### Calculated effective hole mass, density and mean nearest-neighbour distance for crystals that contain phosphorus

We calculated the effective hole mass, density and mean nearest-neighbour distance of 8 crystals that contain phosphorus with HSE06, using the unnamed code. The results are summarized in the table.

```
crystal         structure  hole mass (mₑ)  density (g/cm³)  mean nearest-neighbour distance (Å)
Cu3P            ReO3 type           0.707             4.30                                2.203
IrGeP              Pmn2_1           0.189            10.44                                2.349
AlGa3As2P2            P-1           0.237             4.22                                2.358
Al2AsP             P2_1/m           0.212             2.96                                2.364
Al2Ga4As3P3          P3m1           0.270             4.16                                2.398
Al3AgAsPTe2    I2_12_12_1           0.634             4.41                                2.515
Al6Ag2As3PTe4        Fmm2           0.647             4.52                                2.531
AlIn5As3P3           P3m1           0.167             4.87                                2.544
```

Of all entries, AlIn5As3P3 shows the smallest effective hole mass, 0.167 mₑ, while Cu3P shows the largest, 0.707 mₑ. No clear trend links the effective hole mass to the density in the data shown.